Summary of band gap, mean nearest-neighbour distance and formation energy for crystals that contain selenium

For 9 crystals that contain selenium we calculated the band gap, mean nearest-neighbour distance and formation energy with PBE+D3(BJ) in VASP 6.6.1. The values are set out in the following table.

| crystal | structure | band gap (eV) | mean nearest-neighbour distance (Å) | formation energy (eV/atom) |
|---|---|---|---|---|
| Hf3Ta2Te2Se8 | P3m1 | 0.00 | 2.6629 | -0.9742 |
| W2SeS3 | Pmc2_1 | 0.85 | 2.4269 | -0.8468 |
| HfNbTe2Se2 | P3m1 | 0.00 | 2.6982 | -0.7598 |
| WMo2Se6 | Cm | 0.78 | 2.5292 | -0.6368 |
| SiSe2 | I-42d | 2.19 | 2.2981 | -0.3970 |
| VGeSe4 | P-3m1 | 0.00 | 2.5264 | -0.3881 |
| Sb2TeSeS | P2/m | 0.38 | 2.7956 | -0.2031 |
| Zn2Sn2Te3Se3 | Cm | 0.00 | 2.6036 | -0.2021 |
| GeSbSe | Pnna | 0.83 | 2.4877 | -0.0925 |

The data suggest that the band gap is generally smaller for crystals with a larger mean nearest-neighbour distance. Compare Sb2TeSeS with VGeSe4: mean nearest-neighbour distance 2.7956 Å against 2.5264 Å, band gap 0.38 eV against 0.00 eV. Here the larger mean nearest-neighbour distance comes with a larger band gap, contrary to the tendency. Averaged over the 4 crystals that contain tellurium, the band gap is 0.10 eV. For the others the mean is 0.93 eV. These results say nothing about whether every crystal listed can be synthesised. Some are known only from calculation.